**Table of band gap and effective electron mass for crystals of four elements**

For 10 crystals of four elements, the band gap and effective electron mass were calculated with PBE+U using VASP 6.6.1, and the results are collected in the table below. Before these calculations, all structures had been relaxed with PBE. The calculations do not produce the mean atomic mass, which is determined by the formula of each crystal.

| crystal | structure | mean atomic mass (u) | band gap (eV) | electron mass (mₑ) |
|---|---|---|---|---|
| HfTiMn2O6 | R3 | 43 | 2.77 | 2.445 |
| ZrHf2TiO8 | P2 | 52 | 3.26 | 0.913 |
| Na6CuAgO4 | R-3 | 31 | 1.91 | 0.678 |
| ZrHf2GeO8 | P2 | 54 | 3.66 | 1.039 |
| Zn2GeSnO6 | R3 | 42 | 1.48 | 0.195 |
| La2ScAlO6 | P4/mmm | 45 | 2.94 | 0.656 |
| TiMn2SnO6 | R3 | 37 | 1.88 | 0.489 |
| In2Cu2Te3S | C2 | 96 | 0.35 | 0.052 |
| ZrHf2SiO8 | P2 | 50 | 3.70 | 0.928 |
| ZrTiMn2O6 | R3 | 34 | 2.79 | 2.621 |

Of the crystals listed, ZrTiMn2O6 has the largest effective electron mass (2.621 mₑ) and In2Cu2Te3S the smallest (0.052 mₑ). The band gap and the effective electron mass broadly move together: crystals with a larger band gap mostly show a larger effective electron mass.

Compare ZrHf2TiO8 with HfTiMn2O6: the former has the larger band gap, at 3.26 eV against 2.77 eV, but its effective electron mass of 0.913 mₑ is smaller than the 2.445 mₑ of HfTiMn2O6. Averaged over the 3 crystals that contain manganese, the effective electron mass is 1.852 mₑ. The remaining crystals average 0.637 mₑ.